### Calculated band gaps of crystals that contain magnesium

This table gives band gaps for 12 crystals that contain magnesium. The values are not measured. They were calculated with DD-RSH-CAM, using VASP. The crystal structures were relaxed beforehand with a different method, HSE06. The column with the mean atomic mass was not calculated. It is obtained from the formula of each crystal.

| crystal | structure | band gap (eV) | mean atomic mass (u) |
|---|---|---|---|
| MgSiO3 | Cmcm | 9.044 | 20.08 |
| Mg2Cd3Se5 | I-4m2 | 2.994 | 78.07 |
| MgS | wurtzite | 5.389 | 28.18 |
| MgTe | wurtzite | 3.673 | 75.95 |
| Mg2TeS | Cm | 3.285 | 52.07 |
| MgCdTe2 | P-4m2 | 2.648 | 97.98 |
| CaMg2Se3 | P-3m1 | 3.494 | 54.27 |
| Mg2Cd3S5 | I-4m2 | 3.855 | 54.61 |
| MgSnO3 | Cmcm | 5.151 | 38.20 |
| CaMg2S3 | P-3m1 | 4.392 | 30.81 |
| Mg2ScCuS4 | Pmm2 | 2.420 | 35.67 |
| MgSiO3 | R-3 | 10.268 | 20.08 |

Crystals with a higher mean atomic mass mostly have a smaller band gap. This is a tendency, not a strict rule. The tendency does not hold for MgTe and Mg2ScCuS4. For MgTe, the mean atomic mass is 75.95 u and the band gap is 3.673 eV. For Mg2ScCuS4, they are 35.67 u and 2.420 eV. So MgTe has the higher mean atomic mass but the larger band gap.